Calculated distance to the site's neighbours, maximum atomic spin moment and change in volume per atom of point defects in crystals that contain oxygen

With r2SCAN in the unnamed code, the distance to the site's neighbours, maximum atomic spin moment and change in volume per atom were calculated for 14 point defects in crystals that contain oxygen, and the table collects the results.

```
crystal    crystal structure                      defect  mean distance to neighbours (Å)  max. spin moment of an atom (μB)  change in volume (%)
SiO2                    C2/c  Br-doped, cell of 36 atoms                             2.57                             0.138                  11.8
Al2O3                    R3m  Pb-doped, cell of 35 atoms                             2.29                             0.172                   4.3
TiZnO3                   R3c  As-doped, cell of 40 atoms                             2.41                             0.337                   5.2
Ba3V2O8                 R-3m                     3.12% P                             2.22                             0.417                   3.4
MgO                rock salt                    12.5% Au                             2.28                             0.493                   7.6
CaTa4O11              P6_322   P-doped, cell of 32 atoms                             2.53                             0.533                   1.8
Sr2Hf3O8                C2/m   P-doped, cell of 26 atoms                             2.59                             0.533                   3.5
TiO2                P4_2/mnm  Rh-doped, cell of 48 atoms                             1.99                             0.538                   0.1
NaLiNb2O6                 R3   N-doped, cell of 40 atoms                             2.20                             0.617                   0.5
LaAlO3                  R-3c                    12.5% Ru                             2.02                             0.650                   2.1
Ba2ZrTiO6               Pmm2   V-doped, cell of 40 atoms                             1.96                             0.747                  -0.3
ZrO2                  P2_1/c                    12.5% Ru                             2.15                             1.249                  -0.8
Al2NiO4               spinel  Sb-doped, cell of 28 atoms                             2.10                             1.452                   5.1
CaNi4O8                 R-3m   S-doped, cell of 26 atoms                             2.19                             1.689                   1.4
```

Where the maximum atomic spin moment is larger, the distance to the site's neighbours is mostly smaller. The tendency does not hold for P-doped Sr2Hf3O8 and Pb-doped Al2O3: the maximum atomic spin moment of P-doped Sr2Hf3O8 is larger (0.533 μB against 0.172 μB), but its distance to the site's neighbours, 2.59 Å, is larger than that of Pb-doped Al2O3, 2.29 Å. The comparison of S-doped CaNi4O8 with Rh-doped TiO2 runs counter to the tendency as well: a larger maximum atomic spin moment, 1.689 μB as opposed to 0.538 μB, goes with a distance to the site's neighbours that is larger, 2.19 Å as opposed to 1.99 Å. P-doped CaTa4O11 and Rh-doped TiO2 have nearly the same maximum atomic spin moment, 0.533 μB and 0.538 μB, but clearly different values of distance to the site's neighbours, 2.53 Å and 1.99 Å.